### Results for crystals that contain nickel, formation energy, mean nearest-neighbour distance and density

Here are the calculated formation energy, mean nearest-neighbour distance and density for 15 crystals that contain nickel, obtained with PBEsol in GPAW. The mean atomic mass in the table is not a calculated result. It follows from the formula.

```
crystal     structure  formation energy (eV/atom)  mean atomic mass (u)  mean nearest-neighbour distance (Å)  density (g/cm³)
CsNaNiF4         I4mm                      −2.214                    42                                2.167              4.1
BaNiS2         P4/nmm                      −1.286                    65                                2.485              5.2
CoNiSi4      I4_1/amd                      −0.549                    38                                2.307              5.0
SrNi2Ge2       I4/mmm                      −0.545                    70                                2.532              6.7
ZrZnNi4         F-43m                      −0.441                    65                                2.489              8.7
Al4Ni3           C2/m                      −0.404                    41                                2.396              4.8
Ni2Pt4Ge3        Amm2                      −0.342                   124                                2.449             14.4
NiPd2RuGe2     P4/nmm                      −0.303                    86                                2.432             10.1
FeNi3B2          Fmm2                      −0.301                    42                                2.111              8.2
NiAuSn2          P3m1                      −0.279                   123                                2.604             10.6
Al6NiCu2        P-3m1                      −0.278                    39                                2.440              4.1
TaNi6W          P-6m2                      −0.223                    90                                2.500             12.7
CoNi2Sn6       I4/mmm                      −0.215                    99                                2.657              8.4
NiCu2Ag        P4/mmm                       0.127                    73                                2.589              9.8
NiCuAg           Cmcm                       0.152                    77                                2.538              9.9
```

In most cases, the crystal with the higher mean atomic mass also has the larger mean nearest-neighbour distance. Not every pair follows the tendency. Ni2Pt4Ge3 has a higher mean atomic mass than NiCu2Ag (124 u against 73 u), yet its mean nearest-neighbour distance of 2.449 Å is smaller than the 2.589 Å of NiCu2Ag. NiPd2RuGe2 and ZrZnNi4 do not fit the tendency either. With 86 u, the mean atomic mass of NiPd2RuGe2 is higher than the 65 u of ZrZnNi4, but the mean nearest-neighbour distance of NiPd2RuGe2 is smaller, at 2.432 Å against 2.489 Å. The mean nearest-neighbour distance is largest for CoNi2Sn6 (2.657 Å) and smallest for FeNi3B2 (2.111 Å).